Electron affinity, ionisation energy and band gap in films that contain tin

We calculated the electron affinity, ionisation energy and band gap of 16 films that contain tin. The method was HSE06@PBE. The program was GPAW 26.7.0. The results are collected in the table below. Before these calculations, the structures were relaxed. The method used for that step was PBE.

```
crystal            crystal structure              film  electron affinity (eV)  ionisation energy (eV)  band gap (eV)
Cs2SnCl6(111)                  Fm-3m            18.6 Å                    3.84                    7.88          4.035
Ba2SnO4(001)                  I4/mmm            13.4 Å                    1.20                    4.95          3.748
SnSiO4(010)                     Cmmm             6.5 Å                    5.69                    8.87          3.173
Na4SnS4(001)                 P-42_1c            10.5 Å                    3.61                    6.64          3.029
GeSnO4(010)                 P2_12_12             7.7 Å                    5.92                    8.76          2.842
HfSn3O8(010)                    Cmmm            10.3 Å                    5.72                    8.51          2.792
ZnSn2O5(001)                    Cmcm            15.6 Å                    5.71                    7.92          2.212
SnSe2(110)                     I-42d            17.8 Å                    4.79                    6.79          2.001
HfSnS4(110)                     Imma            10.4 Å                    4.99                    6.87          1.878
SnS2(110)                      Fd-3m            10.5 Å                    4.91                    6.64          1.738
GeSnTeS(010)                      Cm             4.2 Å                    3.57                    5.26          1.697
SnS(010)                        Pnma             8.1 Å                    3.86                    5.48          1.626
SiSn(10-10)                 wurtzite  11.1 Å, H-capped                    3.39                    4.80          1.404
GeSn2Te2Se(11-20)               P3m1             4.3 Å                    3.70                    5.03          1.337
SnPbTe2(110)                  P4/mmm            19.4 Å                    3.42                    4.40          0.977
SnPb2SeS2(11-20)                P3m1             6.4 Å                    3.78                    4.64          0.857
```

Now compare the electron affinity with the ionisation energy. Crystals with a larger electron affinity mostly have a higher ionisation energy as well. This is a tendency, not a strict rule. Not every crystal follows this trend. Compare SnS2(110) with Cs2SnCl6(111). SnS2(110) has the larger electron affinity of the two, 4.91 eV against 3.84 eV. Yet its ionisation energy is lower, 6.64 eV against 7.88 eV. Which crystal has the largest electron affinity? The answer is GeSnO4(010), with 5.92 eV. The smallest electron affinity is found for Ba2SnO4(001), with 1.20 eV. A similar electron affinity does not mean a similar ionisation energy. Cs2SnCl6(111) has 3.84 eV and SnS(010) has 3.86 eV. Yet their ionisation energy values are 7.88 eV and 5.48 eV.